## Crystals that contain tantalum with their calculated volume per atom and density

The volume per atom and density of 10 crystals that contain tantalum are collected here. Each value is the result of a calculation with HSE12s in the unnamed plane-wave code.

```
crystal           volume per atom (Å³)  density (g/cm³)
Ta2C (P-31m)                      13.7           15.133
TaRuGe (P-6m2)                    15.0           13.054
TaNi6Si4 (P-6m2)                  11.5            8.453
TaVB4 (Pmma)                       8.4            9.107
TiTaSi4 (F222)                    14.1            6.706
Ta7NbN8 (P-6m2)                   10.4           14.654
TaN (NiAs type)                   10.4           15.523
TaVGe (I4/mmm)                    15.9           10.575
HfTaGe (I4/mmm)                   18.3           13.082
TaNbGe (I4/mmm)                   17.1           11.184
```

HfTaGe has the largest volume per atom in the table, 18.3 Å³. The smallest volume per atom belongs to TaVB4, at 8.4 Å³. Sorted by volume per atom, the crystals show no orderly pattern in their densities. Density equals mean atomic mass over volume per atom. In u and Å³, the conversion to g/cm³ is a factor of 1.6605. Taken as a group, the 4 crystals that contain germanium have a mean volume per atom of 16.6 Å³. The remaining crystals have a mean of 11.4 Å³.